Computed formation energy, minimum optical phonon frequency, maximum zone-centre phonon frequency without LO shift and mean nearest-neighbour distance for crystals of space group I4/mcm

For 7 crystals of space group I4/mcm I computed the formation energy, minimum optical phonon frequency, maximum zone-centre phonon frequency without LO shift and mean nearest-neighbour distance with PET-MAD-S 1.6. The calculations were carried out in UPET, and the table summarizes the results.

| crystal | formation energy (eV/atom) | min. optical phonon at Γ (cm⁻¹) | max. phonon at Γ, no LO shift (cm⁻¹) | mean nearest-neighbour distance (Å) |
|---|---|---|---|---|
| Th2Ag | -0.1872 | 57 | 166.76 | 3.11 |
| KInTe2 | -0.9179 | 50 | 185.47 | 3.05 |
| LiGaTe2 | -0.6295 | -93 | 234.91 | 2.83 |
| Hf2Rh | -0.6151 | 67 | 221.74 | 2.77 |
| ZnPbS2 | -0.7005 | -58 | 322.11 | 2.57 |
| KHBr2 | -1.2365 | 39 | 804.61 | 2.13 |
| NaN3 | 1.2002 | -177 | 2364.90 | 1.70 |

The mean nearest-neighbour distance ranges from 1.70 Å for NaN3 to 3.11 Å for Th2Ag. On the whole, the maximum zone-centre phonon frequency without LO shift falls as the mean nearest-neighbour distance rises: where the mean nearest-neighbour distance is larger, the maximum zone-centre phonon frequency without LO shift is mostly lower. An exception is LiGaTe2: its mean nearest-neighbour distance of 2.83 Å is larger than that of Hf2Rh (2.77 Å), but its maximum zone-centre phonon frequency without LO shift is higher, 234.91 cm⁻¹ compared with 221.74 cm⁻¹.

In the phonon table, I list imaginary frequencies as negative numbers. Any negative entry therefore indicates that the structure is not stable in this form.